### Mean nearest-neighbour distance and surface energy for a set of films with (001) faces

Each row of the table below is one of 11 films with (001) faces. The columns give the mean nearest-neighbour distance and surface energy, which we calculated with SevenNet-l3i5 in SevenNet.

| crystal | crystal structure | film | mean nearest-neighbour distance (Å) | surface energy (J/m²) |
|---|---|---|---|---|
| MgTi2O5(001) | Cmcm | 5.1 Å | 1.83 | 1.11 |
| TiO2(001) | P4_2/mnm | 4.4 Å | 1.88 | 1.82 |
| HfO2(001) | Pbca | 5.0 Å | 2.02 | 1.46 |
| Ti2NbCN2(001) | Immm | 9.1 Å | 2.11 | 2.07 |
| NbC(001) | rock salt | 13.3 Å | 2.18 | 1.57 |
| CrP(001) | Pnma | 11.9 Å | 2.29 | 1.92 |
| NiSi(001) | P2_13 | 4.5 Å | 2.32 | 0.90 |
| Fe4Co(001) | I4/mmm | 14.3 Å | 2.40 | 2.63 |
| Ni(001) | fcc | 5.2 Å | 2.44 | 2.13 |
| Ir(001) | fcc | 9.6 Å | 2.70 | 2.68 |
| PdBi2(001) | C2/m | 11.2 Å | 2.82 | 0.27 |

The largest mean nearest-neighbour distance in the table belonged to PdBi2(001), with 2.82 Å, and the smallest to MgTi2O5(001), with 1.83 Å. We looked for a trend between the mean nearest-neighbour distance and the surface energy and did not find one in this table. CrP(001) and NiSi(001) had nearly the same mean nearest-neighbour distance (2.29 Å and 2.32 Å), but their surface energy differed clearly: 1.92 J/m² against 0.90 J/m².